### Effective hole mass, effective electron mass and band gap of crystals of three elements

The following table covers 8 crystals of three elements and gives their effective hole mass, effective electron mass and band gap as calculated with rMGGAC in VASP 6.6.1. The crystal structures come from an earlier relaxation with r2SCAN.

| crystal | hole mass (mₑ) | electron mass (mₑ) | band gap (eV) |
|---|---|---|---|
| SrWO4 (I4_1/a) | 2.557 | 3.316 | 5.0 |
| YAgS2 (P3m1) | 1.083 | 0.948 | 2.7 |
| CsZnSb (P-6m2) | 0.205 | 0.770 | 1.4 |
| Be4Se3O (P-43m) | 0.507 | 0.407 | 2.4 |
| Be4Te3O (P-43m) | 0.380 | 0.407 | 0.4 |
| SrMgTe2 (R-3m) | 0.400 | 0.390 | 2.6 |
| SrSbH (R3m) | 0.291 | 0.359 | 0.9 |
| Mg3ZnSe4 (P-43m) | 0.567 | 0.238 | 3.5 |

The effective hole mass and the band gap mostly increase together across the table. The trend fails for Be4Te3O against CsZnSb: Be4Te3O leads in effective hole mass (0.380 mₑ against 0.205 mₑ), but its band gap is smaller (0.4 eV against 1.4 eV).